# Crystals that contain silver: Fermi velocities

For 7 crystals that contain silver, the Fermi velocities were computed at the PBE level with FLEUR MaX-R8.1. The table gives the results. The crystal structures had been relaxed with r2SCAN before these calculations. No calculation was needed for the mean atomic mass, which follows from the formula.

| crystal | mean atomic mass (u) | mean Fermi velocity (×10⁵ m/s) |
|---|---|---|
| Ti2AlAg (P3m1) | 57.65 | 2.6 |
| AgW (CsCl type) | 145.86 | 3.7 |
| AgMo (Pmma) | 101.91 | 3.8 |
| AgSbSe2 (P4/mmm) | 96.89 | 4.2 |
| GaAgRe2 (P4/mmm) | 137.50 | 4.4 |
| GaAgTe2 (R-3m) | 108.20 | 6.5 |
| Cu2AgSn (P-6m2) | 88.42 | 9.4 |

The mean atomic mass and the Fermi velocity show no clear relation in this table. Cu2AgSn reaches the highest Fermi velocity in the table (9.4 ×10⁵ m/s), while Ti2AlAg has the lowest (2.6 ×10⁵ m/s).